Change in volume per atom, maximum gap near the Fermi level and distance to the site's neighbours across a set of point defects in crystals that contain arsenic

Using GPAW with PBEsol, the change in volume per atom, maximum gap near the Fermi level and distance to the site's neighbours were calculated for 18 point defects in crystals that contain arsenic, and the results are gathered in the table.

| crystal | crystal structure | defect | change in volume (%) | max. gap near the Fermi level (eV) | mean distance to neighbours (Å) |
|---|---|---|---|---|---|
| Ga3AlAs4 | Amm2 | 12.5% Ge | 0.3 | 0.373 | 2.439 |
| Al5InAs6 | Cm | Si-doped, cell of 24 atoms | -0.1 | 0.726 | 2.426 |
| Al3Ga2InAs6 | Cm | Cd-doped, cell of 24 atoms | 1.2 | 0.581 | 2.591 |
| BAs | zinc blende | Se-doped, cell of 32 atoms | 0.1 | 1.082 | 2.107 |
| Al5GaAs6 | P3m1 | In-doped, cell of 48 atoms | 0.8 | 1.130 | 2.583 |
| K4HgAsP | R3m | Ge-doped, cell of 28 atoms | 0.9 | 0.393 | 2.499 |
| Ga4InAs5 | I-4 | 25% Be | -6.1 | 0.902 | 2.252 |
| K3Ag3As2 | R-3m | Ge-doped, cell of 32 atoms | 0.1 | 0.691 | 2.553 |
| AlGa5As6 | Pm | Si-doped, cell of 24 atoms | 0.5 | 0.365 | 2.421 |
| Al3Ga4As7 | C2 | Zn-doped, cell of 28 atoms | -0.4 | 1.002 | 2.432 |
| K2GeAs2 | Ibam | 25% Se | 0.1 | 0.749 | 2.628 |
| Na3AsSe3 | R3c | Sn-doped, cell of 28 atoms | 0.1 | 1.216 | 2.616 |
| Al4GaSb2As3 | Imm2 | Pb-doped, cell of 30 atoms | 2.5 | 0.318 | 2.809 |
| Ga3As2P | P3m1 | Zn-doped, cell of 24 atoms | -0.6 | 0.647 | 2.395 |
| GaAlAs2 | F-43m | 25% Sn | 3.8 | 0.351 | 2.632 |
| CdAs2 | I4_122 | Cu-doped, cell of 24 atoms | -3.1 | 0.303 | 2.451 |
| AlInAsP | R3m | Zn-doped, −1.5% biaxial strain in the (0001) plane, cell of 28 atoms | -0.5 | 0.768 | 2.391 |
| AlBAs2 | P-4m2 | 8.33% Si | -0.5 | 0.228 | 2.355 |

Of all entries, GaAlAs2 with 25% Sn shows the largest change in volume per atom, 3.8 %, and Ga4InAs5 with 25% Be the smallest, -6.1 %. There is a general trend for the distance to the site's neighbours to be larger where the change in volume per atom is larger. Se-doped BAs does not fit this tendency: its change in volume per atom is larger than that of Cu-doped CdAs2 (0.1 % against -3.1 %), yet its distance to the site's neighbours is smaller (2.107 Å against 2.451 Å). Splitting the table helps here: the 10 crystals that contain aluminium average 0.8 % in change in volume per atom, the remaining ones -1.1 %.